Calculations with PW91 in GPAW 26.7.0 supplied the densities of states near the Fermi level shown for the 8 crystals of space group I-4m2 in this table. All structures were first relaxed with PBEsol, and the properties were then calculated on those geometries. No calculation lies behind the mean atomic mass, which is determined by the composition given in the formula.

```
crystal,DOS within 0.2 eV of the Fermi level (states/eV per atom),mean atomic mass (u)
Ga2GeTe4,0.53,103
InGeSbSe4,0.23,89
GaGeSbSe4,0.32,83
Ga2SbAs2P,0.42,74
TaCoNiSi2,0.64,71
HfCoNiSi2,0.69,70
ZrCoNiSi2,0.70,53
TiCoNiSi2,0.76,44
```

On the whole, the density of states near the Fermi level runs against the mean atomic mass. Where the mean atomic mass is higher, the density of states near the Fermi level is usually lower. Not every pair follows it, however. For Ga2GeTe4 the mean atomic mass is 103 u and for GaGeSbSe4 it is 83 u, so Ga2GeTe4 has the higher mean atomic mass, but its density of states near the Fermi level of 0.53 states/eV per atom is higher than the 0.32 states/eV per atom found for GaGeSbSe4. At 0.76 states/eV per atom, the density of states near the Fermi level of TiCoNiSi2 is the highest listed, whereas that of InGeSbSe4, at 0.23 states/eV per atom, is the lowest.